## Crystals that contain tin: net spin moment per atom outside the frozen 4f shells and formation energy

For 9 crystals that contain tin, the net spin moment per atom outside the frozen 4f shells and formation energy were calculated with PBE, using VASP, and are listed in the table. The mean atomic mass in the table follows from the chemical formula alone.

| crystal | structure | net moment per atom, without frozen 4f (μB) | mean atomic mass (u) | formation energy (eV/atom) |
|---|---|---|---|---|
| ErNi2Sn | P6_3/mmc | 0.0 | 100.8 | −0.42 |
| HoMn4Cr2Sn6 | Cmm2 | 0.8 | 92.4 | −0.06 |
| Tb2Ni6PtSn4 | R-3m | 0.0 | 103.1 | −0.31 |
| Tm3Co8Sn4 | P6_3mc | 0.5 | 96.9 | −0.29 |
| Er2Fe2CoSn5 | Ibam | 0.3 | 109.9 | −0.21 |
| Er5CoSn3 | P6_3/mcm | 0.0 | 139.0 | −0.61 |
| ErNi5Sn | Pnma | 0.0 | 82.8 | −0.38 |
| ErMn6Ge2Sn4 | P6/mmm | 1.0 | 85.9 | −0.21 |
| Ho6Ni2Sn | Immm | 0.0 | 136.2 | −0.42 |

The highest formation energy in the table belongs to HoMn4Cr2Sn6, at −0.06 eV/atom, and the lowest to Er5CoSn3, at −0.61 eV/atom. In most cases, a crystal whose formation energy is higher also has a larger net spin moment per atom outside the frozen 4f shells. One exception is HoMn4Cr2Sn6. Its formation energy of −0.06 eV/atom is higher than the −0.21 eV/atom of ErMn6Ge2Sn4, but its net spin moment per atom outside the frozen 4f shells, 0.8 μB, is smaller than that of ErMn6Ge2Sn4, 1.0 μB.